**Calculated maximum gap near the Fermi level and change in volume per atom of boron-doped crystals**

This table collects calculated maximum gap near the Fermi level and change in volume per atom for 11 boron-doped crystals, obtained with PBEsol in the unnamed code.

```
crystal	crystal structure	defect	max. gap near the Fermi level (eV)	change in volume (%)
CO2	P3_121	B-doped, cell of 54 atoms	6.148	1.2
Y2CN2O2	P6_3/mmc	B-doped, cell of 42 atoms	3.661	0.3
ZnSiO3	R-3	B-doped, cell of 40 atoms	3.425	-0.1
ZnS	zinc blende	B-doped, cell of 54 atoms	1.953	-1.1
BeSnAsP	Cc	B-doped, cell of 32 atoms	0.303	-1.4
ZnSe	wurtzite	B-doped, cell of 36 atoms	1.236	-1.6
Si2Ge	P3m1	B-doped, cell of 54 atoms	0.439	-1.7
Th2SiGeO8	I-4m2	B-doped, cell of 48 atoms	4.081	-2.1
BeAg2SiS4	I-4	B-doped, cell of 40 atoms	2.203	-2.2
Cu2SiS3	Cc	B-doped, cell of 36 atoms	1.332	-2.3
Si3GeO8	C2	B-doped, cell of 48 atoms	4.428	-3.2
```

The table shows no clear relation between the maximum gap near the Fermi level and the change in volume per atom. The change in volume per atom ranges from -3.2 % for B-doped Si3GeO8 to 1.2 % for B-doped CO2. Averaged over the 3 crystals that contain germanium, the change in volume per atom is -2.3 %. The remaining crystals average -0.9 %.